**Computed mean nearest-neighbour distance, effective electron mass and band gap for crystals that contain oxygen**

For 6 crystals that contain oxygen, the table gives the mean nearest-neighbour distance, effective electron mass and band gap obtained from WC calculations in ABINIT 10.8.3. Usually, WC gives band gaps that are smaller than those measured.

| crystal | structure | mean nearest-neighbour distance (Å) | electron mass (mₑ) | band gap (eV) |
|---|---|---|---|---|
| SiO2 | Fd-3m | 1.6068 | 0.60 | 5.6 |
| TiSiO4 | F-43m | 1.6518 | 3.61 | 4.1 |
| CaSiO3 | cubic perovskite | 1.9303 | 0.39 | 3.9 |
| GeO2 | Fd-3m | 1.7199 | 0.33 | 2.8 |
| BaTiO3 | cubic perovskite | 2.1561 | 0.56 | 1.7 |
| SnO2 | Fd-3m | 1.9201 | 0.24 | 1.5 |

The band gap ranges from 1.5 eV for SnO2 to 5.6 eV for SiO2. In general, a larger effective electron mass goes with a larger band gap in this table. Compare TiSiO4 and SiO2. Although the effective electron mass of TiSiO4 is larger (3.61 mₑ against 0.60 mₑ), its band gap (4.1 eV) is smaller than the 5.6 eV of SiO2. Averaged over the 3 crystals that contain silicon, the band gap comes to 4.5 eV. For the others the mean is 2.0 eV.